**Results for aluminium vacancies: outward shift of the neighbours and maximum shift of a host atom**

The table below lists the outward shift of the neighbours and maximum shift of a host atom of 11 aluminium vacancies, as calculated with EAM in LAMMPS.

```
crystal,crystal structure,defect,mean outward shift of neighbours (Å),max. shift of a host atom (Å)
AlCo,CsCl type,"Al vacancy, cell of 31 atoms",-0.038,0.04
Al5Cu,Cmmm,"Al vacancy (site 3 of 3), cell of 35 atoms",-0.057,0.17
Al2Cu,Cmcm,"Al vacancy (next to 8 Al and 4 Cu), cell of 35 atoms",-0.058,0.21
AlCu,R-3m,"Al vacancy, cell of 31 atoms",-0.050,0.06
ZrAl3,I4/mmm,"Al vacancy (site 2 of 2), cell of 35 atoms",-0.092,0.62
Al7Ni,C2/m,"Al vacancy (next to 11 Al and 1 Ni), cell of 31 atoms",-0.052,0.18
Al3Ni,Pmmm,"Al vacancy (next to 10 Al and 2 Ni), cell of 31 atoms",-0.048,0.10
MgAl2,P-3m1,"Al vacancy, cell of 26 atoms",-0.053,0.25
Al,P6_3/mmc,"Al vacancy (site 2 of 2), cell of 47 atoms",-0.052,0.05
Al5Co,P2/m,"Al vacancy (next to 8 Al and 4 Co), +2% biaxial strain in the (001) plane, cell of 23 atoms",-0.060,0.15
Al3Cu,P-3m1,"Al vacancy (next to 12 Al), cell of 35 atoms",-0.036,0.06
```

The largest maximum shift of a host atom in the table belongs to the Al vacancy in ZrAl3 (0.62 Å). The smallest belongs to the Al vacancy in AlCo (0.04 Å). In general, crystals with a larger maximum shift of a host atom have a smaller outward shift of the neighbours, although the relation is not strict. One exception is the Al vacancy in MgAl2, compared with the Al vacancy in Al5Co. Although the maximum shift of a host atom of the Al vacancy in MgAl2 is larger (0.25 Å against 0.15 Å), its outward shift of the neighbours (-0.053 Å) is larger than that of the Al vacancy in Al5Co (-0.060 Å). Another case of this kind is found in the Al vacancy in Al3Ni and the Al vacancy in Al. The maximum shift of a host atom of the Al vacancy in Al3Ni, 0.10 Å, is larger than that of the Al vacancy in Al, 0.05 Å. Nevertheless, the outward shift of the neighbours of the Al vacancy in Al3Ni (-0.048 Å) is larger than that of the Al vacancy in Al (-0.052 Å).